The table lists the maximum shift of a host atom and defect formation energy of 8 zirconium interstitials, calculated with PBE in the unnamed code.

| crystal | crystal structure | defect | max. shift of a host atom (Å) | defect formation energy (eV) |
|---|---|---|---|---|
| ZrO2 | P2_1/c | Zr interstitial, cell of 25 atoms | 0.53 | 14.33 |
| ZrTiPb2O6 | I4mm | Zr interstitial, cell of 31 atoms | 1.19 | 1.09 |
| ZrHfO4 | Pc | Zr interstitial, cell of 25 atoms | 0.35 | 4.68 |
| Zr4HfC2N3 | Cm | Zr interstitial, cell of 31 atoms | 1.27 | 10.59 |
| Zr4WC5 | R-3m | Zr interstitial, cell of 31 atoms | 1.34 | 6.58 |
| ZrSi2 | Cmcm | Zr interstitial, cell of 31 atoms | 2.07 | 6.17 |
| ZrHfTi2O8 | Pmm2 | Zr interstitial, cell of 25 atoms | 0.89 | 1.70 |
| Zr3HfIn6Au6 | I-42m | Zr interstitial, cell of 33 atoms | 0.69 | 1.07 |

Sorting by the defect formation energy gives no clear order in the maximum shift of a host atom. The 4 crystals that contain oxygen have a mean maximum shift of a host atom of 0.74 Å. The others have a mean maximum shift of a host atom of 1.34 Å. The maximum shift of a host atom ranges from 0.35 Å for the Zr interstitial in ZrHfO4 to 2.07 Å for the Zr interstitial in ZrSi2. The defects considered here are neutral. Defect energies are given for exchange of atoms with the pure elements.